This table holds calculated mean nearest-neighbour distance, minimum direct gap and formation energy for 11 crystals of space group C2/m. The calculations used r2SCAN as implemented in VASP.

\begin{tabular}{lrrr}
\hline
crystal & mean nearest-neighbour distance (Å) & minimum direct gap (eV) & formation energy (eV/atom) \\
\hline
ZrO2 & 2.01 & 5.2 & -3.713 \\
ZrHf2GeO8 & 1.97 & 3.0 & -3.295 \\
MgZnO2 & 2.11 & 3.1 & -2.303 \\
K5Br2Cl3 & 3.18 & 5.3 & -2.161 \\
SiGeSn2O8 & 1.86 & 2.3 & -2.058 \\
KTlO & 2.45 & 2.1 & -1.125 \\
Cs2SnSe3 & 2.89 & 2.2 & -1.111 \\
Tl6Br5Cl & 3.40 & 2.3 & -1.077 \\
AlGaS3 & 2.29 & 2.2 & -1.005 \\
Cs2PbSe3 & 2.94 & 1.3 & -0.953 \\
SnPb3S4 & 2.94 & 0.4 & -0.603 \\
\hline
\end{tabular}

Of all entries, SnPb3S4 shows the highest formation energy (-0.603 eV/atom) and ZrO2 the lowest formation energy (-3.713 eV/atom). In most cases, the formation energy is lower where the minimum direct gap is larger. K5Br2Cl3 has a larger minimum direct gap than ZrHf2GeO8 (5.3 eV against 3.0 eV). Its formation energy is nevertheless higher: -2.161 eV/atom against -3.295 eV/atom. The mean formation energy is -2.499 eV/atom among the 5 crystals that contain oxygen and -1.152 eV/atom among the others.